Crystals of space group P-3m1: elastic constant C33, maximum zone-centre phonon frequency without LO shift and mean nearest-neighbour distance

We calculated the elastic constant C33, maximum zone-centre phonon frequency without LO shift and mean nearest-neighbour distance of 13 crystals of space group P-3m1. The method was PBE, and the program was CP2K.

```
crystal     C33 (GPa)  max. phonon at Γ, no LO shift (cm⁻¹)  mean nearest-neighbour distance (Å)
KTlBr2           27.2                                   119                               3.3670
KTlCl2           33.7                                   147                               3.2161
Ca2PbBr6         36.3                                   183                               3.1014
Ca2PbCl6         46.8                                   230                               2.9214
Pb3SeS2          77.7                                   220                               3.0253
Ge2PbSe3         91.2                                   177                               2.8958
SiSn            107.8                                   366                               2.5816
AlGaCu2Se4      213.0                                   366                               2.3724
LaIn2N3         241.0                                   506                               2.4527
ScGa2InO6       251.0                                   647                               2.0093
ScInCu2O4       324.3                                   696                               1.9379
GaInCu2O4       353.9                                   688                               1.9390
ScGaCu2O4       391.4                                   713                               1.9181
```

In this table, the elastic constant C33 mostly falls as the mean nearest-neighbour distance rises. A few crystals may depart from this. An example against the trend is Pb3SeS2. Its mean nearest-neighbour distance of 3.0253 Å exceeds the 2.9214 Å of Ca2PbCl6. Its elastic constant C33 of 77.7 GPa is nonetheless higher than that of Ca2PbCl6, which is 46.8 GPa. The elastic constant C33 of ScGaCu2O4 is the highest in this set, at 391.4 GPa. At the other end, KTlBr2 has an elastic constant C33 of 27.2 GPa.